For 11 films with (11-20) faces, the density of states near the Fermi level and work function were calculated with vdW-DF-cx using SIESTA, and the results are collected in the table below. The geometries used here are not relaxed with the same method as the properties. They come from an earlier relaxation with PBEsol.

| crystal | crystal structure | film | DOS within 0.2 eV of the Fermi level (states/eV per atom) | work function (eV) |
|---|---|---|---|---|
| Ga2BiAs(11-20) | R3m | 6.4 Å | 0.11 | 4.4 |
| AlCu(11-20) | WC type | 6.9 Å | 0.35 | 4.1 |
| Mn2ZnO6(11-20) | P-31m | 9.6 Å | 0.37 | 6.4 |
| Al3Ni(11-20) | R-3m | 8.4 Å | 0.41 | 4.0 |
| CrAgTeSe(11-20) | R3m | 8.6 Å | 0.45 | 5.1 |
| TaNb3C4(11-20) | R-3m | 7.9 Å | 0.52 | 3.8 |
| Ta2AsP(11-20) | – | 10 Å, As at the surface | 0.54 | 4.2 |
| ZrTiN2(11-20) | P-6m2 | 6.1 Å | 0.56 | 3.0 |
| TiNbCN(11-20) | P3m1 | 4.4 Å | 0.77 | 3.5 |
| CoRh(11-20) | WC type | 5.2 Å | 1.59 | 4.4 |
| NiPt(11-20) | WC type | 6.7 Å | 1.70 | 4.9 |

Of the crystals listed, NiPt(11-20) has the highest density of states near the Fermi level, at 1.70 states/eV per atom, and Ga2BiAs(11-20) the lowest density of states near the Fermi level, at 0.11 states/eV per atom. The work function and the density of states near the Fermi level do not appear to be related in any consistent way here.